**Point defects in crystals that contain platinum: density of states near the Fermi level, maximum atomic spin moment, change in volume per atom and distance to the site's neighbours**

The table lists 10 point defects in crystals that contain platinum with their density of states near the Fermi level, maximum atomic spin moment, change in volume per atom and distance to the site's neighbours, calculated with r2SCAN in the unnamed plane-wave code.

| crystal | crystal structure | defect | DOS within 0.4 eV of the Fermi level (states/eV per atom) | max. spin moment of an atom (μB) | change in volume (%) | mean distance to neighbours (Å) |
|---|---|---|---|---|---|---|
| AlPt | P2_13 | 6.25% Mn | 0.2 | 3.919 | 0.5 | 2.7002 |
| MnPtSn | half-Heusler | Zn-doped, cell of 24 atoms | 0.5 | 4.091 | -0.1 | 2.6721 |
| Mn3Co3Pt2 | P4mm | 12.5% Au | 0.6 | 3.890 | 0.6 | 2.6659 |
| Fe5Ni4Pt | P4/mmm | 20% Mn | 0.7 | 3.611 | 2.0 | 2.5715 |
| VPt3 | I4/mmm | 16.7% Au | 0.7 | 1.507 | 2.0 | 2.7800 |
| Ni4PdPt2 | R3m | 6.25% Al | 0.8 | 1.062 | 0.2 | 2.6156 |
| CoPt | P4/mmm | Ru-doped, cell of 32 atoms | 0.8 | 2.199 | 0.9 | 2.6875 |
| MnNi4Pd2Pt | P4mm | Ag-doped, cell of 32 atoms | 0.9 | 3.800 | 0.2 | 2.6800 |
| Ni3Pt | Cu3Au type | Fe-doped, cell of 32 atoms | 1.1 | 3.280 | 0.3 | 2.5654 |
| PtRh | R-3m | 25% Ni | 1.3 | 1.143 | -3.4 | 2.7073 |

No tendency linking the distance to the site's neighbours to the maximum atomic spin moment can be made out from these values. Averaged over the 4 crystals that contain nickel, the distance to the site's neighbours is 2.6081 Å. Over the remaining crystals it is 2.7022 Å.